Computed formation energies for a set of crystals that contain nickel

Here we look at 9 crystals that contain nickel. Their formation energies, as listed below, are results of calculations with PBEsol, performed in GPAW. The mean atomic mass is included for comparison. It is fixed by the formula and is not a computed result.

```
crystal      structure  formation energy (eV/atom)  mean atomic mass (u)
Co2Ni3Si10        Immm                     -0.5346                 38.32
ScHfNi4          F-43m                     -0.5230                 76.37
MnNiSb           I-4m2                     -0.0980                 78.46
Ni2AgSn        Heusler                     -0.0955                 85.99
NiCuAgSn            Pm                     -0.0001                 87.20
CeNiAs        P6_3/mmc                     -1.0085                 91.25
NiCu4Au3Sn4       Amm2                     -0.1173                114.89
Ni2Pt4SiGe2       Amm2                     -0.4811                119.01
In2NiAu           P2/m                     -0.1990                121.33
```

The formation energy ranges from -1.0085 eV/atom for CeNiAs to -0.0001 eV/atom for NiCuAgSn. We find no clear connection between mean atomic mass and formation energy among these crystals. If we separate the 3 crystals that contain tin from the rest, we find an average formation energy of -0.0710 eV/atom for this group and -0.4740 eV/atom for the remaining crystals.